### Band gap and mean nearest-neighbour distance computed for crystals of space group C2/m that contain phosphorus

Listed below are the band gap and mean nearest-neighbour distance of 10 crystals of space group C2/m that contain phosphorus. All values were calculated with PBE using Quantum ESPRESSO 7.5.

```
crystal,band gap (eV),mean nearest-neighbour distance (Å)
MoP2,0.000,2.3988
Fe3P2O10,0.000,1.6564
WP2,0.000,2.3967
LiPS3,1.746,2.1451
Y4PClO4,0.744,2.3567
Zn2P2O7,3.651,1.6336
AgPS3,1.275,2.1617
TaAsP,0.000,2.5561
Au2P3,0.000,2.2833
Sc4PClO4,1.068,2.1471
```

A tendency is seen for the band gap to be smaller in crystals whose mean nearest-neighbour distance is larger. Y4PClO4 does not follow this tendency. Compared with Fe3P2O10, it has the larger mean nearest-neighbour distance (2.3567 Å against 1.6564 Å), but the larger band gap (0.744 eV against 0.000 eV). For Fe3P2O10 and Zn2P2O7, the mean nearest-neighbour distance is almost the same (1.6564 Å, 1.6336 Å), whereas the band gap is clearly different (0.000 eV, 3.651 eV).